Calculated outward shift of the neighbours and maximum shift of a host atom of point defects in crystals that contain phosphorus

The table below gives the outward shift of the neighbours and maximum shift of a host atom of 18 point defects in crystals that contain phosphorus. All values were calculated with PBEsol in VASP.

```
crystal,crystal structure,defect,mean outward shift of neighbours (Å),max. shift of a host atom (Å)
GaIn2As2P,Imm2,"In-on-Ga antisite, cell of 30 atoms",0.146,0.1
AlGa3AsP3,R3m,"Ga vacancy, cell of 31 atoms",-0.161,0.4
GaIn3Sb3P,Amm2,"Ga vacancy, cell of 31 atoms",-0.414,0.5
WMoAsP3,Cm,"Mo vacancy, cell of 35 atoms",-0.053,0.2
GaAlP2,R3m,"Ga-on-Al antisite, cell of 28 atoms",-0.012,0.0
In2AsP,Cm,"In-on-As antisite (site 3 of 3), cell of 24 atoms",0.112,0.2
Al4Sb2AsP,R3m,"Sb vacancy (site 1 of 2), cell of 31 atoms",-0.251,0.4
AlIn4P5,R3m,"P vacancy (site 1 of 5), cell of 29 atoms",-0.301,0.4
In5As3P2,R3m,"As vacancy (site 1 of 3), cell of 29 atoms",-0.326,0.4
Al2Ga4As3P3,Pm,"Ga-on-As antisite (site 2 of 3), cell of 24 atoms",0.014,0.1
CuAgPO4,P2_1/c,"Ag vacancy, cell of 27 atoms",0.043,0.3
Al5GaSb4P2,Cm,"Sb vacancy (site 2 of 4), cell of 35 atoms",-0.441,0.9
SrCd2SbP,P3m1,"P vacancy, cell of 29 atoms",-0.159,0.9
Al2Ga3InP3N3,P31m,"P vacancy (next to 1 Al and 3 Ga), cell of 35 atoms",-0.105,0.4
AlGa2In3P6,P3m1,"P-on-In antisite (site 2 of 3), cell of 36 atoms",-0.120,0.2
Al3InPN3,Cm,"In-on-Al antisite (site 1 of 3), cell of 24 atoms",0.120,0.3
AlIn2SbP2,P3m1,"Sb-on-P antisite (site 4 of 4), cell of 36 atoms",0.195,0.2
Al2Ga3P5,R3m,"Ga-on-Al antisite (site 1 of 2), cell of 30 atoms",-0.005,0.0
```

In most cases, the crystals with a larger maximum shift of a host atom are those with a smaller outward shift of the neighbours. Compare the In-on-Al antisite in Al3InPN3 with the Ga-on-Al antisite in GaAlP2. The maximum shift of a host atom of the In-on-Al antisite in Al3InPN3 is larger (0.3 Å against 0.0 Å), while its outward shift of the neighbours is larger (0.120 Å against -0.012 Å), contrary to the tendency.